Below are 15 crystals that contain sulfur with their mean nearest-neighbour distance and band gap. All values were calculated in VASP at the PBE level. Calculated with PBE, band gaps usually come out smaller than in measurement.

| crystal | structure | mean nearest-neighbour distance (Å) | band gap (eV) |
|---|---|---|---|
| Sn2Pb2TeSeS2 | Pmm2 | 2.898 | 0.000 |
| Cu2SeS | P3m1 | 2.309 | 0.000 |
| La2Se2S | P-6m2 | 2.923 | 1.292 |
| Mn2SO | R-3m | 2.329 | 0.559 |
| GePbS4 | Cmmm | 2.485 | 0.000 |
| Mg3Zn3Se5S | Cm | 2.478 | 1.615 |
| RuGeS | Pmn2_1 | 2.355 | 0.660 |
| WPb3S6 | Fm-3m | 2.644 | 0.000 |
| Ge2SnS3 | Cm | 2.510 | 0.892 |
| SnS2 | Fd-3m | 2.602 | 1.198 |
| Ba2CaWS6 | I4/m | 2.582 | 0.363 |
| BaTi2SnS6 | P4/mmm | 2.579 | 0.000 |
| SrLi2SnS4 | I-42m | 2.517 | 2.465 |
| Cu4AgAs3S4 | Pm | 2.281 | 0.000 |
| CdSO4 | Cmcm | 1.620 | 2.846 |

Averaged over the 3 crystals that contain lead, the band gap is 0.000 eV. The remaining crystals average 0.991 eV. Sorting by band gap does not put the mean nearest-neighbour distance in any recognisable order.